Computed mean nearest-neighbour distance, density and Debye temperature of crystals of space group Imm2

Computed values of the mean nearest-neighbour distance, density and Debye temperature are given for 15 crystals of space group Imm2. We used MACE-MPA-0 within MACE.

| crystal | mean nearest-neighbour distance (Å) | density (g/cm³) | elastic Debye temperature (K) |
|---|---|---|---|
| Mg2Zn2SiSnO8 | 1.896 | 4.90 | 515 |
| CaZn6O7 | 2.021 | 4.93 | 370 |
| Zn4CdO5 | 2.024 | 5.71 | 351 |
| Zr3HfNbN5 | 2.250 | 8.59 | 521 |
| ZrSi4Ge4C | 2.277 | 4.17 | 287 |
| YSc2In2N5 | 2.295 | 6.22 | 577 |
| CoNiPdSi6 | 2.351 | 5.12 | 349 |
| Ga5AsP4 | 2.391 | 4.25 | 376 |
| Al4InAs2P3 | 2.423 | 3.40 | 391 |
| TiNbP2 | 2.492 | 5.51 | 569 |
| MnCrS2 | 2.492 | 4.40 | 324 |
| TaNbP2 | 2.515 | 9.00 | 489 |
| AlGa2Sb2As | 2.594 | 4.87 | 259 |
| CdHg2Se2S | 2.635 | 6.62 | 152 |
| Ti3Al8Mo | 2.699 | 4.04 | 544 |

We find no clear trend between the Debye temperature and the density. The mean Debye temperature is 526 K over the 3 crystals that contain niobium. It is 375 K over the remaining crystals. The Debye temperature barely separates Mg2Zn2SiSnO8 (515 K) from Zr3HfNbN5 (521 K). The density does, with 4.90 g/cm³ against 8.59 g/cm³.